The table lists the electron affinity and band gap of 15 films that contain chlorine. All values were calculated with HSE06 in VASP. Before these calculations, each structure had been relaxed with PBEsol.

```
crystal,crystal structure,film,electron affinity (eV),band gap (eV)
KCl(001),rock salt,9.4 Å,1.01,6.190
Rb2CaH3Cl(001),–,"15 Å, Cl at the surface",1.13,4.767
KNa2Cl3(010),Immm,11.8 Å,1.18,6.226
NaLiCl2(110),P4/mmm,5.4 Å,1.28,6.633
Li2BrCl(11-20),P3m1,12.0 Å,1.58,6.498
Li3ICl2(100),I4/mmm,7.8 Å,1.65,4.208
KNaCl2(001),–,"12 Å, Na at the surface",1.79,5.952
Na2AgCl3(001),–,"8 Å, Na at the surface",2.15,3.515
CsTlCl2(001),–,"14 Å, Tl at the surface",2.31,4.516
Rb2CdCl4(100),I4/mmm,13.0 Å,2.54,4.519
LiAgCl2(11-20),R3m,4.0 Å,2.54,4.757
LiInCl2(001),–,"9 Å, Li at the surface",3.14,3.183
Cd2AsCl(11-20),P3m1,4.4 Å,3.40,2.550
CuCl(110),–,"9 Å, Cl at the surface",3.67,2.747
Mg2AsCl(11-20),R3m,6.5 Å,3.71,1.316
```

Where the electron affinity is larger, the band gap is mostly smaller. Compare NaLiCl2(110) with KCl(001). The electron affinity of NaLiCl2(110) is larger, at 1.28 eV versus 1.01 eV. Its band gap, at 6.633 eV versus 6.190 eV, is larger all the same. Of all entries, Mg2AsCl(11-20) shows the largest electron affinity (3.71 eV). The smallest electron affinity belongs to KCl(001) (1.01 eV). Averaged over the 3 crystals that contain potassium, the electron affinity is 1.33 eV. Averaged over all others, it is 2.42 eV.